Computed density and lattice parameter a for crystals of space group P-43m

For 7 crystals of space group P-43m I ran CHGNet 0.3.0 calculations in the chgnet package to get the density and lattice parameter a. The values are in the table. The mean atomic mass is not a result of the calculations. It follows from the formula.

| crystal | density (g/cm³) | mean atomic mass (u) | a (Å) |
|---|---|---|---|
| In4SbAs3 | 5.37 | 100.73 | 6.29 |
| Ga4Bi3P | 6.64 | 117.10 | 6.16 |
| ZnHg3S4 | 6.52 | 99.42 | 5.87 |
| ZnCd3S4 | 4.47 | 66.36 | 5.82 |
| InB3As4 | 5.37 | 55.87 | 5.17 |
| Ga4PN3 | 5.11 | 43.99 | 4.85 |
| Ga3AlN4 | 5.31 | 36.52 | 4.50 |

Crystals with a higher density mostly have a higher mean atomic mass as well, though not in every case. I note Ga3AlN4 as an exception. Against ZnCd3S4, it has the higher density (5.31 g/cm³ against 4.47 g/cm³), while its mean atomic mass is lower (36.52 u against 66.36 u). Why is ZnCd3S4 less dense than Ga3AlN4 despite the heavier atoms? Its volume per atom is larger: 24.669 Å³ compared with 11.414 Å³. That accounts for it. Similar density, different mean atomic mass: In4SbAs3 has 5.37 g/cm³ and 100.73 u, Ga3AlN4 has 5.31 g/cm³ and 36.52 u.